## Table of band gaps for crystals that contain mercury

The band gaps given here for 18 crystals that contain mercury are results of LDA calculations carried out with GPAW 26.7.0. Prior to these calculations, the structures had been relaxed with r2SCAN+D3(BJ). The mean atomic mass is not a calculated result but follows from the formula.

| crystal | structure | band gap (eV) | mean atomic mass (u) |
|---|---|---|---|
| HgTe | P3_221 | 0.483 | 164.09 |
| HgI | I4/mmm | 1.318 | 163.75 |
| HgI | rock salt | 0.000 | 163.75 |
| HgI | zinc blende | 0.000 | 163.75 |
| HgSe | P3_221 | 0.751 | 139.78 |
| HgSe | Pnma | 0.742 | 139.78 |
| Hg4Se3S | Cc | 0.997 | 133.92 |
| Hg4SeS3 | Pm | 1.008 | 122.19 |
| HgS | P3_221 | 1.289 | 116.33 |
| HgS | Pnma | 1.232 | 116.33 |
| HgF | zinc blende | 0.000 | 109.79 |
| HgF | wurtzite | 0.000 | 109.79 |
| ZnHgSe2 | P-3m1 | 0.222 | 105.98 |
| Hg2TeO3 | Pma2 | 1.909 | 96.13 |
| Hg2GeSnO5 | P3m1 | 0.000 | 74.72 |
| CaHg2SnO5 | P3m1 | 0.000 | 71.11 |
| Hg2SO4 | P2/c | 1.918 | 71.03 |
| Li2MgHgF6 | P4/mmm | 0.000 | 35.28 |

Along HgS (P3_221) 1.289 eV, HgSe (P3_221) 0.751 eV, HgTe 0.483 eV, where only one element changes down a group, the band gap decreases at every step. No systematic connection between the band gap and the mean atomic mass can be made out from the values listed. For the 5 crystals that contain sulfur, the band gap averages 1.289 eV. The remaining crystals average 0.417 eV.